For 15 films with (100) faces, the table lists the ionisation energy and surface energy as computed with r2SCAN+rVV10. I ran all calculations in the unnamed code.

\begin{tabular}{lrrrr}
\hline
crystal & crystal structure & film & ionisation energy (eV) & surface energy (J/m²) \\
\hline
Bi2SO2(100) & Pnnm & 5.7 Å & 5.41 & 0.79 \\
Pb7SeS6(100) & C2/m & 8.6 Å & 4.80 & 0.57 \\
Mg2AlAgS4(100) & I-42m & 8.5 Å & 6.50 & 1.08 \\
Ga3As2P(100) & I-4m2 & 6.0 Å & 5.33 & 0.95 \\
Li3PS4(100) & I-42m & 13.9 Å & 5.99 & 0.63 \\
BiVO4(100) & P4/nbm & 5.6 Å & 7.83 & 0.36 \\
AlCu2BS4(100) & I-4 & 7.6 Å & 5.70 & 1.41 \\
InHO2(100) & Pmn2\_1 & 16.7 Å & 6.65 & 1.58 \\
LaZnPO(100) & P4/nmm & 8.0 Å & 4.05 & 1.16 \\
Ca2PtO4(100) & Pbam & 8.6 Å & 4.35 & 2.23 \\
Zn4TeSe2S(100) & I-42m & 14.2 Å & 4.83 & 1.04 \\
Cu2GeSe2S(100) & Cmc2\_1 & 5.8 Å & 5.25 & 0.38 \\
CeCo2Si2(100) & I4/mmm & 3.9 Å & 4.09 & 2.07 \\
HfTiO4(100) & C2/m & 15.4 Å & 6.24 & 1.27 \\
ZrTiO4(100) & Pmma & 5.8 Å & 6.70 & 1.07 \\
\hline
\end{tabular}

In these data, knowing the surface energy of a crystal says little about its ionisation energy. At the upper end of the ionisation energy values lies BiVO4(100) with 7.83 eV. At the lower end lies LaZnPO(100) with 4.05 eV.